Grüneisen parameter, birefringence and electronic permittivity of crystals that contain molybdenum

The table lists the Grüneisen parameter, birefringence and electronic permittivity of 9 crystals that contain molybdenum, calculated with PBEsol in VASP 6.6.1.

| crystal | Grüneisen parameter at 300 K | birefringence, extraordinary less ordinary index | electronic relative permittivity |
|---|---|---|---|
| Ba2WMoO8 (I-4) | 1.168 | 0.00 | 3.6 |
| BaMoO4 (I4_1/a) | 1.194 | 0.00 | 3.7 |
| Sr2WMoO8 (I-4) | 1.172 | 0.01 | 3.7 |
| BaSrMo2O8 (I-4) | 1.243 | 0.00 | 3.7 |
| CaMoO4 (I4_1/a) | 1.246 | 0.01 | 4.1 |
| BaMo2PbO8 (I-4) | 1.586 | -0.05 | 4.5 |
| CaMo2PbO8 (I-4) | 1.366 | -0.06 | 4.8 |
| Ba2ZnMoO6 (Fm-3m) | 1.845 | 0.00 | 5.4 |
| MoPbO4 (I4_1/a) | 1.573 | -0.11 | 5.5 |

- The Grüneisen parameter ranges from 1.168 for Ba2WMoO8 to 1.845 for Ba2ZnMoO6.
- Crystals with a higher electronic permittivity mostly have a larger Grüneisen parameter as well.
- CaMo2PbO8 and BaMo2PbO8 are an exception. With 4.8 against 4.5, CaMo2PbO8 has the higher electronic permittivity, yet its Grüneisen parameter of 1.366 is smaller than the 1.586 of BaMo2PbO8.